Table of volume per atom and effective hole mass for crystals of three elements

For 6 crystals of three elements, the volume per atom and effective hole mass given below were calculated with SCAN using VASP. The mean atomic mass is determined by the formula and is independent of the calculations.

| crystal | volume per atom (Å³) | hole mass (mₑ) | mean atomic mass (u) |
|---|---|---|---|
| Al3InSb4 (P-4m2) | 30.60 | 0.2 | 85.4 |
| Ta2MoO8 (Cmm2) | 13.78 | 2.3 | 53.3 |
| TaNbO5 (Pmn2_1) | 13.84 | 2.2 | 50.6 |
| CrIn6O12 (R-3) | 11.92 | 5.7 | 49.1 |
| Mg3SeS2 (P-6m2) | 18.65 | 0.5 | 36.0 |
| KScF4 (I-4m2) | 15.91 | 3.8 | 26.7 |

In most pairs of crystals, the one whose volume per atom is larger has the smaller effective hole mass. Take KScF4 and Ta2MoO8. The volume per atom of KScF4 is larger, 15.91 Å³ against 13.78 Å³, but its effective hole mass, 3.8 mₑ, is larger than that of Ta2MoO8, 2.3 mₑ. The mean effective hole mass is 3.4 mₑ for the 3 crystals that contain oxygen and 1.5 mₑ for all other crystals in the table.